### Films with (100) faces that contain nitrogen: work function and density of states near the Fermi level

We calculated the work function and density of states near the Fermi level of 15 films with (100) faces that contain nitrogen with PBE, using CP2K 2026.2. The table collects the results. The geometries come from an earlier relaxation with PBEsol, not from the method used for the values.

```
crystal          crystal structure                     film  work function (eV)  DOS within 0.2 eV of the Fermi level (states/eV per atom)
Zr5C2N3(100)                  C2/m                   14.6 Å               2.607                                                      0.250
La3Ni2B2N3(100)             I4/mmm                    5.6 Å               2.679                                                      0.472
Zr2Hf3TiN6(100)               C2/m                    9.5 Å               2.976                                                      0.429
Ti2N(100)                   rutile                    4.9 Å               3.087                                                      1.463
Nb4N3(100)                  I4/mmm                   10.9 Å               3.170                                                      0.459
TiTa2Nb2N5(100)               C2/m                    6.9 Å               3.269                                                      0.431
HfTiN(100)                  Pmn2_1                    4.7 Å               3.391                                                      0.997
ZrHfN(100)                  Pmn2_1                    4.9 Å               3.418                                                      0.899
NbW2CN2(100)                    C2                   12.1 Å               3.617                                                      0.346
ZrHfN2(100)                   Pmmn                    7.9 Å               3.766                                                      0.520
TiRuMo2N2(100)                Imm2                    8.3 Å               4.022                                                      0.577
WMoN(100)                    I-4m2                    4.2 Å               4.023                                                      0.859
Nb4V2C3N3(100)                C2/m                    4.6 Å               4.118                                                      0.537
Ta2N3(100)                    Pnma                    8.2 Å               4.821                                                      0.286
YSc3InN5(100)                    –  10 Å, In at the surface               5.011                                                      0.483
```

No clear link between the density of states near the Fermi level and the work function shows up in these rows. The density of states near the Fermi level ranges from 0.250 states/eV per atom for Zr5C2N3(100) up to 1.463 states/eV per atom for Ti2N(100).